For each of 7 crystals of space group Pa-3, the table gives the elastic constant C44 and elastic constant C12 as calculated with SevenNet-0 in SevenNet 0.13.0.

```
crystal  C44 (GPa)  C12 (GPa)
RuO2          87.8        222
PdSe2          4.3         68
NiAs2         23.4         98
PdAs2         12.1        102
IrO2         101.2        216
PdTe2          7.0         66
PtAs2         23.7        113
```

- The elastic constant C12 of RuO2 is the highest in the table, at 222 GPa, and that of PdTe2 the lowest, at 66 GPa.
- Where the elastic constant C12 is higher, the elastic constant C44 is mostly higher too.
- Compare RuO2 with IrO2: the elastic constant C12 is 222 GPa against 216 GPa, so higher for RuO2, while the elastic constant C44 of RuO2 is lower, 87.8 GPa against 101.2 GPa.
- Splitting the table, the 3 crystals that contain palladium give a mean elastic constant C12 of 79 GPa, and the rest give 162 GPa.
- Along the series NiAs2 98 GPa, PdAs2 102 GPa, PtAs2 113 GPa, where one element moves down its group, the elastic constant C12 rises at every step.